Table of volume per atom, density and density of states near the Fermi level for crystals that contain copper

The following volume per atom, density and density of states near the Fermi level of 12 crystals that contain copper come from calculations I ran in GPAW with LDA.

| crystal | structure | volume per atom (Å³) | density (g/cm³) | DOS within 0.2 eV of the Fermi level (states/eV per atom) |
|---|---|---|---|---|
| RbInCuN2 | P-4m2 | 18.508 | 5.2 | 0.49 |
| Ba2CuO3 | Immm | 16.238 | 6.6 | 0.11 |
| In5Ni4Cu | P4/m | 14.560 | 9.9 | 0.35 |
| Al3Cu | Cu3Au type | 14.364 | 4.2 | 0.35 |
| CuSnO2 | P4mm | 14.301 | 6.2 | 0.42 |
| AlCuAg | P3m1 | 14.092 | 7.8 | 0.30 |
| Al2CuIr | P-6m2 | 13.467 | 9.5 | 0.54 |
| AlNiCu | half-Heusler | 13.378 | 6.2 | 0.51 |
| AlCoCu | half-Heusler | 13.198 | 6.3 | 0.80 |
| TiAlCu2 | Heusler | 12.829 | 6.5 | 0.41 |
| LiZnCu2 | Heusler | 11.523 | 7.2 | 0.28 |
| CuSiB | P6_3/mmc | 11.353 | 5.0 | 0.16 |

AlCoCu has the highest density of states near the Fermi level in the table, at 0.80 states/eV per atom, and Ba2CuO3 the lowest, at 0.11 states/eV per atom. For these crystals, density and density of states near the Fermi level appear unrelated. With LDA, calculated volumes usually come out slightly below the measured values, so the densities are slightly high.